# Table: band gap, electron affinity and ionisation energy for sheets that contain sulfur

The table below lists the band gap, electron affinity and ionisation energy of 6 sheets that contain sulfur, all calculated with LDA in SIESTA. Before these calculations, all structures were relaxed with rVV10.

```
crystal           form  band gap (eV)  electron affinity (eV)  ionisation energy (eV)
SnS2          3 layers           1.13                     5.6                   6.718
MoS2          2 layers           1.11                     4.6                   5.741
Bi4Se3S3  single layer           0.98                     4.7                   5.652
Sb4Se3S3  single layer           0.73                     4.7                   5.468
In2SiS3   single layer           2.26                     2.9                   5.147
Ge2SeS    single layer           1.40                     3.6                   5.024
```

There is a rough trend that the ionisation energy is higher where the electron affinity is larger. Sb4Se3S3 and MoS2 do not follow this. The electron affinity of Sb4Se3S3 is larger (4.7 eV versus 4.6 eV), but its ionisation energy of 5.468 eV is lower than the 5.741 eV of MoS2. SnS2 comes out with the highest ionisation energy, at 6.718 eV, while Ge2SeS has the lowest ionisation energy, at 5.024 eV.